The table lists the band gaps of 12 crystals of space group Fm-3m, which we calculate with WC in FLEUR. The structures come from a prior relaxation with r2SCAN. Unlike the other columns, the mean atomic mass comes directly from the formula rather than from the calculations.

| crystal | mean atomic mass (u) | band gap (eV) |
|---|---|---|
| Ba2ZrHfO6 | 64.0 | 3.333 |
| Ca2TiSiO6 | 25.2 | 2.457 |
| Ba2HfTiO6 | 59.7 | 2.438 |
| Ba2TiSiO6 | 44.7 | 2.275 |
| TiGe2SnO6 | 40.8 | 1.793 |
| HfTiSn2O6 | 56.0 | 1.729 |
| K3Bi | 81.6 | 0.236 |
| Ni3Sn | 73.7 | 0.000 |
| Sc6Al2O | 37.7 | 0.000 |
| ZrNbPb2O6 | 69.5 | 0.000 |
| Sc6In2O | 57.3 | 0.000 |
| Li3Au | 54.4 | 0.000 |

Knowing the mean atomic mass of a crystal here says little about its band gap. The mean band gap is 2.682 eV among the 3 crystals that contain barium and 0.691 eV among the others. Whether each of these crystals can actually be made lies outside what these calculations show, and some exist only on paper.